Log entry: elastic constant C33, minimum optical phonon frequency and lattice parameter a of crystals of space group P6_3mc

For 8 crystals of space group P6_3mc I ran LDA calculations in SIESTA to get the elastic constant C33, minimum optical phonon frequency and lattice parameter a. The values are in the table.

```
crystal  C33 (GPa)  min. optical phonon at Γ (cm⁻¹)  a (Å)
GaInSe2       55.1                               21  3.852
GaInS2        58.0                               26  3.677
ReTeS         81.9                               25  3.233
MgHgS2        91.2                               23  4.085
ZnHgS2       127.3                               24  3.935
ZnS          151.6                               50  3.742
CuTeCN       165.7                               15  4.246
SiC          564.7                              191  3.071
```

As a rough rule, a higher minimum optical phonon frequency comes with a smaller lattice parameter a in these crystals. ZnS and ReTeS do not fit the trend: minimum optical phonon frequency 50 cm⁻¹ against 25 cm⁻¹, yet lattice parameter a 3.742 Å against 3.233 Å, so the lattice parameter a of ZnS is larger. The minimum optical phonon frequency runs from 15 cm⁻¹ for CuTeCN up to 191 cm⁻¹ for SiC.